Crystals of space group I4/m that contain nitrogen: volume per atom, lattice parameter c and density

For 9 crystals of space group I4/m that contain nitrogen, the table gives volume per atom, lattice parameter c and density as calculated with SevenNet-l3i5 in SevenNet. Mean atomic masses are taken from the formulas, not from the calculations.

| crystal | volume per atom (Å³) | c (Å) | mean atomic mass (u) | density (g/cm³) |
|---|---|---|---|---|
| VW4N5 | 10.1 | 4.0840 | 86 | 14.07 |
| Ta4VN5 | 10.5 | 4.3642 | 84 | 13.31 |
| Ta4N5 | 11.4 | 4.2923 | 88 | 12.89 |
| Hf4CrN5 | 11.4 | 4.4670 | 84 | 12.16 |
| ScHf4N5 | 11.6 | 4.5288 | 83 | 11.83 |
| Nb4VN5 | 10.6 | 4.3842 | 49 | 7.73 |
| Zr4CrN5 | 11.7 | 4.5639 | 49 | 6.90 |
| V4CrN5 | 8.8 | 4.1330 | 33 | 6.14 |
| Ti4CrN5 | 9.5 | 4.2346 | 31 | 5.49 |

The lattice parameter c is largest for Zr4CrN5 and smallest for VW4N5, at 4.5639 Å and 4.0840 Å. Crystals with a larger lattice parameter c mostly have a larger volume per atom as well. One exception is Nb4VN5. Its lattice parameter c is larger than that of Ta4N5, 4.3842 Å against 4.2923 Å, but its volume per atom is smaller, 10.6 Å³ against 11.4 Å³. The 4 crystals that contain vanadium have a mean lattice parameter c of 4.2413 Å, the others one of 4.4173 Å. The series Ti4CrN5 4.2346 Å, Zr4CrN5 4.5639 Å, Hf4CrN5 4.4670 Å replaces one element by the next in its group, yet the lattice parameter c follows no single direction.